**Calculated electron affinity, surface energy and band gap of films with (10-10) faces**

This table contains 12 films with (10-10) faces together with their electron affinity, surface energy and band gap. None of the values were taken from elsewhere, since I calculated all of them with PBEsol in GPAW.

```
crystal	crystal structure	film	electron affinity (eV)	surface energy (J/m²)	band gap (eV)
BN(10-10)	wurtzite	8.8 Å	2.707	2.28	3.7
BP(10-10)	wurtzite	13.8 Å	4.542	1.68	0.4
CuH(10-10)	wurtzite	7.3 Å	4.081	0.56	0.3
MgSe(10-10)	wurtzite	14.6 Å	3.699	0.47	2.5
Cd3Hg3TeSe2S3(10-10)	P31m	6.4 Å	4.221	0.26	1.5
LiGaS2(10-10)	P-3m1	18.3 Å	4.985	0.53	1.3
AlAs(10-10)	wurtzite	17.4 Å	3.882	0.71	1.5
AlIn5N6(10-10)	P31m	5.2 Å	4.749	1.58	0.3
CdSe(10-10)	wurtzite	7.4 Å	4.378	0.30	1.3
Sr2MgH6(10-10)	P-3m1	9.4 Å	1.239	0.74	1.6
HgS(10-10)	P6_3mc	7.2 Å	4.697	0.33	0.3
ScInN2(10-10)	R-3m	3.8 Å	4.010	1.79	0.4
```

- At the top of the range for electron affinity is LiGaS2(10-10) with 4.985 eV, and at the bottom is Sr2MgH6(10-10) with 1.239 eV.
- Crystals with a larger band gap mostly have a smaller electron affinity, though this is a tendency and not a strict rule.
- For LiGaS2(10-10) and CuH(10-10), the relation is reversed. The band gap of LiGaS2(10-10) is larger (1.3 eV against 0.3 eV), but its electron affinity is larger (4.985 eV against 4.081 eV).
- The mean electron affinity is 4.634 eV among the 3 crystals that contain sulfur and 3.699 eV among those that do not.